### Formation energies of crystals that contain arsenic

The following table gathers 11 crystals that contain arsenic, together with their formation energies as calculated at the PBEsol level in Quantum ESPRESSO. The column with the mean atomic mass is derived from the formula and does not come from the calculations.

| crystal | structure | formation energy (eV/atom) | mean atomic mass (u) |
|---|---|---|---|
| GaIn3AsN3 | Amm2 | -0.022 | 66.4 |
| AlGa2As3N6 | Cm | -0.148 | 39.6 |
| In7As3P4 | R3m | -0.197 | 82.3 |
| Ga4SbAs3 | Cm | -0.228 | 78.2 |
| AlIn5As3P3 | P3m1 | -0.231 | 76.6 |
| AlNi4As3 | P-3m1 | -0.338 | 60.8 |
| Fe2SbAsS2 | P2_1 | -0.517 | 62.1 |
| HfIrAs | half-Heusler | -0.871 | 148.5 |
| TaNb5As2P4 | Imm2 | -0.970 | 76.6 |
| La5As3 | P6_3/mcm | -1.134 | 114.9 |
| Sc2AsPO8 | I-4m2 | -2.638 | 27.0 |

The formation energy is highest for GaIn3AsN3, at -0.022 eV/atom, and lowest for Sc2AsPO8, at -2.638 eV/atom. Knowing the formation energy of a crystal here tells you little about its mean atomic mass, since the two show no clear connection.